Using VASP with r2SCAN, we computed the extinction coefficient at 193 nm and density of states near the Fermi level of 6 crystals that contain tellurium, and the table reports the results. The mean atomic mass needs no calculation, since it follows from the chemical formula alone.

| crystal | structure | mean atomic mass (u) | extinction coefficient at 193 nm | DOS within 0.2 eV of the Fermi level (states/eV per atom) |
|---|---|---|---|---|
| Cu4TeSe5 | I4/m | 78 | 1.62 | 0.515 |
| ZnCuTe2 | P3m1 | 96 | 2.14 | 0.488 |
| InTe | rock salt | 121 | 1.40 | 0.469 |
| Au4TeSe5 | I4/m | 131 | 1.56 | 0.407 |
| Cd3Te2Se | I4/mmm | 112 | 1.58 | 0.306 |
| AlCuTe2 | R3m | 86 | 2.23 | 0.053 |

The extinction coefficient at 193 nm ranges from 1.40 for InTe to 2.23 for AlCuTe2. Crystals with a higher extinction coefficient at 193 nm tend to have a lower mean atomic mass, although the trend is not strict. Compared with Cu4TeSe5, ZnCuTe2 has a higher extinction coefficient at 193 nm (2.14 versus 1.62) but a mean atomic mass that is higher (96 u versus 78 u), contrary to the general tendency. The 3 crystals that contain copper have a mean extinction coefficient at 193 nm of 2.00, the others one of 1.51.